Table of density of states near the Fermi level, distance to the site's neighbours and change in volume per atom for point defects in crystals that contain platinum

For 9 point defects in crystals that contain platinum, the density of states near the Fermi level, distance to the site's neighbours and change in volume per atom were calculated with PBE, using the unnamed code, and the results are collected in the table.

```
crystal      crystal structure                      defect  DOS within 0.4 eV of the Fermi level (states/eV per atom)  mean distance to neighbours (Å)  change in volume (%)
Fe6Co6NiPt                P4mm                    8.33% Ru                                                        0.9                             2.70                   1.0
CoPtSi4                   R-3m                    14.3% Ga                                                        0.2                             2.56                   0.6
NiPd2Pt5Si8                 Pm                    6.25% Ga                                                        0.3                             2.63                   0.4
Pt3W                    I4/mmm                    11.1% Re                                                        0.7                             2.80                  -0.2
Pt3IrSi4                    Pm                    16.7% Ga                                                        0.3                             2.72                   1.4
CoPtSi2                 Pmc2_1  Cu-doped, cell of 32 atoms                                                        0.3                             2.57                   0.8
VPt3                Cu3Au type  Ta-doped, cell of 32 atoms                                                        1.0                             2.79                   0.9
Pt3Ru5                    Pmm2                    8.33% Au                                                        1.2                             2.79                   0.5
ZrTiPt2Si4                  Pm                      25% Au                                                        0.4                             2.73                   2.0
```

Crystals with a higher density of states near the Fermi level tend to have a larger distance to the site's neighbours as well. Compare Fe6Co6NiPt with 8.33% Ru with ZrTiPt2Si4 with 25% Au: although Fe6Co6NiPt with 8.33% Ru has the higher density of states near the Fermi level, 0.9 states/eV per atom as opposed to 0.4 states/eV per atom, its distance to the site's neighbours (2.70 Å) is smaller than that of ZrTiPt2Si4 with 25% Au (2.73 Å).